### Formation energy, maximum zone-centre phonon frequency without LO shift and minimum optical phonon frequency of crystals of space group Pmc2_1

Here we list formation energy, maximum zone-centre phonon frequency without LO shift and minimum optical phonon frequency for 15 crystals of space group Pmc2_1. The calculations used PET-OMat-S and were run in UPET.

```
crystal    formation energy (eV/atom)  max. phonon at Γ, no LO shift (cm⁻¹)  min. optical phonon at Γ (cm⁻¹)
CoNiB2                        -0.3043                                   721                           186.66
Al2PN                         -0.8576                                   642                           129.34
ZrNbSi2                       -0.7541                                   417                           114.46
CoPdSi2                       -0.5289                                   405                           114.07
FeNiGe2                       -0.1670                                   299                           110.72
HfCo2WSi2                     -0.6424                                   457                           103.23
InAlN2                        -0.6760                                   694                            95.75
YGaN2                         -0.9616                                   625                            86.85
Al2CoNi                       -0.4557                                   404                            73.71
ZrPdSi2                       -0.5645                                   417                            70.29
ZrPtGe2                       -0.5063                                   235                            64.10
TiAl2Rh                       -0.6118                                   375                            57.24
ZrPdGe2                       -0.4570                                   229                            50.24
NbAl3Pt2                      -0.6620                                   373                            20.38
ZrPt2Si3                      -0.6654                                   385                            18.90
```

The table shows a trend. Where the maximum zone-centre phonon frequency without LO shift is higher, the minimum optical phonon frequency is mostly higher. One exception is ZrPdSi2. It has a higher maximum zone-centre phonon frequency without LO shift than FeNiGe2 (417 cm⁻¹ against 299 cm⁻¹), but its minimum optical phonon frequency is lower (70.29 cm⁻¹ against 110.72 cm⁻¹).

For the 3 crystals that contain platinum, the minimum optical phonon frequency averages 34.46 cm⁻¹. For the remaining crystals it averages 99.38 cm⁻¹. Among these crystals, the minimum optical phonon frequency of CoNiB2 is highest, at 186.66 cm⁻¹. The minimum optical phonon frequency of ZrPt2Si3 is lowest, at 18.90 cm⁻¹.